The table holds 8 crystals that contain nitrogen with their volume per atom, elastic constant C33 and maximum zone-centre phonon frequency without LO shift, all calculated with PET-MAD-S 1.6 using UPET.

```json
[
  {"crystal": "Sn3N4 (P6_3/m)", "volume per atom (Å³)": 16.8, "C33 (GPa)": 257.89, "max. phonon at Γ, no LO shift (cm⁻¹)": 756},
  {"crystal": "Al2GaSb2N (P3m1)", "volume per atom (Å³)": 22.4, "C33 (GPa)": 154.03, "max. phonon at Γ, no LO shift (cm⁻¹)": 590},
  {"crystal": "Zr2Mo2C3N (R-3m)", "volume per atom (Å³)": 11.6, "C33 (GPa)": 395.07, "max. phonon at Γ, no LO shift (cm⁻¹)": 638},
  {"crystal": "Li4BrN (R-3m)", "volume per atom (Å³)": 13.7, "C33 (GPa)": 77.77, "max. phonon at Γ, no LO shift (cm⁻¹)": 654},
  {"crystal": "Zr5C2N3 (R-3m)", "volume per atom (Å³)": 12.5, "C33 (GPa)": 385.59, "max. phonon at Γ, no LO shift (cm⁻¹)": 564},
  {"crystal": "VN (WC type)", "volume per atom (Å³)": 8.5, "C33 (GPa)": 830.37, "max. phonon at Γ, no LO shift (cm⁻¹)": 614},
  {"crystal": "Hf2TiC2N (I4mm)", "volume per atom (Å³)": 11.5, "C33 (GPa)": 487.38, "max. phonon at Γ, no LO shift (cm⁻¹)": 693},
  {"crystal": "TiAlN2 (R3m)", "volume per atom (Å³)": 11.3, "C33 (GPa)": 361.90, "max. phonon at Γ, no LO shift (cm⁻¹)": 750}
]
```

VN has the highest elastic constant C33 in the table (830.37 GPa), and Li4BrN has the lowest elastic constant C33 (77.77 GPa). As a rough rule, a larger volume per atom comes with a lower elastic constant C33 in these crystals. One exception is Zr2Mo2C3N: its volume per atom is larger than that of TiAlN2 (11.6 Å³ against 11.3 Å³), yet its elastic constant C33 is higher (395.07 GPa against 361.90 GPa).